## Crystals that contain tin and their heat capacity at 300 K, formation energy, Debye temperature and minimum optical phonon frequency

The table below lists the heat capacity at 300 K, formation energy, Debye temperature and minimum optical phonon frequency of 6 crystals that contain tin, calculated with PET-OMAD-S in UPET 0.3.1.

| crystal | structure | isobaric heat capacity at 300 K (J/(K·mol of atoms)) | formation energy (eV/atom) | elastic Debye temperature (K) | min. optical phonon at Γ (cm⁻¹) |
|---|---|---|---|---|---|
| SnS2 | Fd-3m | 22.79 | -0.4366 | 298.6 | 58.6 |
| CdSnAs2 | I-42d | 23.90 | -0.0872 | 228.5 | 47.5 |
| HfSnS4 | I-4 | 22.98 | -0.7338 | 143.6 | 69.5 |
| MgZnSn | half-Heusler | 25.16 | -0.1324 | 241.2 | 156.6 |
| TiSnS4 | I-4 | 22.60 | -0.6687 | 184.8 | 75.2 |
| Si2Sn | P3m1 | 21.85 | 0.1322 | 329.7 | 45.1 |

At 0.1322 eV/atom, the formation energy of Si2Sn is the highest in the table, while HfSnS4 has the lowest, -0.7338 eV/atom. There is a tendency for the Debye temperature to be higher where the formation energy is higher. Compared with SnS2, CdSnAs2 has the higher formation energy (-0.0872 eV/atom against -0.4366 eV/atom), but its Debye temperature, 228.5 K, is lower than the 298.6 K of SnS2. Split by whether they contain sulfur, the crystals give mean values of formation energy of -0.6130 eV/atom for the 3 that do and -0.0291 eV/atom for those that do not.